## Computed substitution energy, density of states near the Fermi level and distance to the site's neighbours for a set of phosphorus-doped crystals

We start with 8 phosphorus-doped crystals. Their substitution energy, density of states near the Fermi level and distance to the site's neighbours were calculated with rVV10 in the unnamed code, and the table shows the results.

| crystal | crystal structure | defect | substitution energy (eV) | DOS within 0.4 eV of the Fermi level (states/eV per atom) | mean distance to neighbours (Å) |
|---|---|---|---|---|---|
| Ta2W2TeS7 | P3m1 | P-doped, cell of 36 atoms | 2.1 | 0.378 | 2.48 |
| TaS2 | R3m | P-doped, cell of 24 atoms | 1.9 | 0.531 | 2.49 |
| NbMoS4 | Cm | P-doped, cell of 36 atoms | 1.9 | 0.557 | 2.46 |
| Sn2TeSeS2 | Cm | P-doped, cell of 24 atoms | 1.2 | 0.348 | 2.65 |
| VSe2 | CdI2 type | P-doped, cell of 27 atoms | 0.9 | 0.679 | 2.36 |
| Bi3Se4 | R-3m | P-doped, cell of 28 atoms | 0.5 | 0.363 | 3.03 |
| VMo3Te8 | Pm | P-doped, cell of 24 atoms | 0.3 | 0.476 | 2.40 |
| W2N3 | P6_3/mmc | P-doped, cell of 40 atoms | -0.2 | 0.371 | 2.49 |

At one end of the range is P-doped VSe2, whose density of states near the Fermi level is highest in the table at 0.679 states/eV per atom, and at the other end is P-doped Sn2TeSeS2, whose density of states near the Fermi level is lowest, at 0.348 states/eV per atom. A higher density of states near the Fermi level and a smaller distance to the site's neighbours tend to go together in these crystals, even if not every crystal fits the pattern. P-doped TaS2 and P-doped Ta2W2TeS7 are an example that does not fit. Although the density of states near the Fermi level of P-doped TaS2 is higher (0.531 states/eV per atom, versus 0.378 states/eV per atom for P-doped Ta2W2TeS7), its distance to the site's neighbours is larger (2.49 Å, versus 2.48 Å). The defects are taken as neutral. Their energies are given for atoms exchanged with the pure elements.